# Crystals with the cubic perovskite structure: formation energy and volume per atom

All values below are calculated results, not measurements: formation energy and volume per atom of 15 crystals with the cubic perovskite structure, obtained with r2SCAN using GPAW 26.7.0.

```
crystal  formation energy (eV/atom)  volume per atom (Å³)
KSnI3                       -1.0788                47.549
CsHgBr3                     -1.3076                35.373
CsSnCl3                     -1.6299                34.497
CsCdBr3                     -1.5936                34.045
TlHgBr3                     -0.7769                33.957
CsNbSe3                     -0.9710                27.465
CsGaCl3                     -1.6066                27.089
KPdF3                       -2.0252                15.455
BaNbO3                      -3.1062                13.779
BaRuO3                      -1.9921                13.043
KTaO3                       -2.9214                12.704
TiClF3                      -2.6116                12.541
LaFeO3                      -2.6456                11.892
YTiO3                       -3.2366                11.550
SrGeO3                      -2.4318                11.052
```

Of all entries, KSnI3 has the largest volume per atom, at 47.549 Å³. SrGeO3 has the smallest, at 11.052 Å³. In most cases, the crystal with the larger volume per atom also has the higher formation energy. BaNbO3 goes against this: its volume per atom is larger than that of SrGeO3 (13.779 Å³ against 11.052 Å³), yet its formation energy is lower (-3.1062 eV/atom against -2.4318 eV/atom). Mean volume per atom: 12.337 Å³ for the 6 crystals that contain oxygen, 29.775 Å³ for the remaining ones.